This table contains 8 crystals that contain selenium with their band gaps, calculated with DD-r2SCANH in the unnamed code. Crystal structures were relaxed with HSE06 before these calculations. The column for mean atomic mass is computed from the formula alone.

| crystal | structure | mean atomic mass (u) | band gap (eV) |
|---|---|---|---|
| Mg2AlCuSe4 | I-42m | 56.9 | 3.26 |
| LiAgB2Se4 | I-4 | 56.5 | 3.10 |
| InAgGeSe4 | I-4 | 87.3 | 2.14 |
| Ba2HfSe2S2 | I4/mmm | 96.5 | 1.80 |
| WMoSe6 | P4/n | 94.2 | 1.35 |
| Zn2HgSe3 | P1 | 94.7 | 1.10 |
| PbSe | rock salt | 143.1 | 0.82 |
| Pb2TeSe | Pmmm | 155.2 | 0.78 |

Crystals with a higher mean atomic mass tend to have a smaller band gap. Mg2AlCuSe4 and LiAgB2Se4 do not follow this tendency. The mean atomic mass of Mg2AlCuSe4 is higher (56.9 u vs. 56.5 u), yet its band gap is larger than that of LiAgB2Se4 (3.26 eV vs. 3.10 eV). Of all entries, Mg2AlCuSe4 has the largest band gap, at 3.26 eV, and Pb2TeSe the smallest, at 0.78 eV.